# Films with (101) faces: minimum direct gap, surface energy and electron affinity

The table lists the minimum direct gap, surface energy and electron affinity of 12 films with (101) faces, calculated with PBEsol in Quantum ESPRESSO 7.5.

| crystal | crystal structure | film | minimum direct gap (eV) | surface energy (J/m²) | electron affinity (eV) |
|---|---|---|---|---|---|
| In2CdSe4(101) | I-42m | 15.5 Å | 0.8 | 0.5 | 4.9 |
| TiO2(101) | P4_2/mnm | 5.0 Å | 2.5 | 1.0 | 4.4 |
| BaZn2As2(101) | I4/mmm | 11.7 Å | 0.4 | 0.6 | 4.1 |
| Ba3In2O6(101) | I4/mmm | 12.3 Å | 1.3 | 0.7 | 3.5 |
| KInTe2(101) | I4/mcm | 8.3 Å | 1.4 | 0.4 | 3.4 |
| Bi2SO2(101) | I4/mmm | 7.3 Å | 2.0 | 0.4 | 3.0 |
| Sc2BiBrO4(101) | P4/mmm | 10.8 Å | 2.7 | 0.5 | 2.9 |
| ZrGeO4(101) | I4_1/a | 8.8 Å | 3.4 | 1.6 | 2.8 |
| Hf2N2O(101) | I4/mmm | 3.7 Å | 3.4 | 1.1 | 2.3 |
| Sr3Al2O6(101) | I4/mmm | 11.0 Å | 3.0 | 1.0 | 2.2 |
| LiMgN(101) | P4_2/mmc | 11.5 Å | 1.3 | 0.8 | 2.0 |
| BeO(101) | P4_2/mnm | 11.6 Å | 5.6 | 1.8 | 1.7 |

For the minimum direct gap, the extremes are BeO(101) at 5.6 eV and BaZn2As2(101) at 0.4 eV. A larger minimum direct gap mostly goes with a higher surface energy in this table. The tendency does not hold for KInTe2(101) and BaZn2As2(101): KInTe2(101) has the larger minimum direct gap, 1.4 eV against 0.4 eV, but a lower surface energy, 0.4 J/m² against 0.6 J/m². Grouping the crystals helps here: the 8 that contain oxygen have a mean minimum direct gap of 3.0 eV, the rest a mean of 1.0 eV.